Computed substitution energy and distance to the site's neighbours of lanthanum-doped crystals

The table below contains 9 lanthanum-doped crystals. For each of them it gives the substitution energy and distance to the site's neighbours, which were calculated with MACE-MPA-0 using MACE.

```
crystal    crystal structure                             defect  substitution energy (eV)  mean distance to neighbours (Å)
BaTiO3                  Amm2         La-doped, cell of 30 atoms                    -1.582                             2.80
SrTiO3      cubic perovskite         La-doped, cell of 40 atoms                    -1.461                             2.74
In                       bcc         La-doped, cell of 32 atoms                    -1.454                             3.43
SrSc2O4                 Cmcm         La-doped, cell of 42 atoms                    -1.159                             2.48
Sr4As2O               I4/mmm         La-doped, cell of 35 atoms                     0.056                             2.77
BaH2                    Pnma         La-doped, cell of 24 atoms                     0.201                             2.51
TaWS4                      –  La-doped, sheet, cell of 36 atoms                     0.597                             2.77
CaCeZr2O7               Imma         La-doped, cell of 44 atoms                     1.315                             2.46
BaZrO3                I4/mcm         La-doped, cell of 30 atoms                     2.620                             2.36
```

There is a tendency, with some exceptions, for the substitution energy to be lower in crystals where the distance to the site's neighbours is larger. Not every pair follows the trend. La-doped TaWS4, whose distance to the site's neighbours is larger than that of La-doped SrSc2O4 (2.77 Å versus 2.48 Å), has a substitution energy of 0.597 eV, which is higher than the -1.159 eV found for La-doped SrSc2O4. The defects are neutral, and their energies are for atoms exchanged with the pure elements.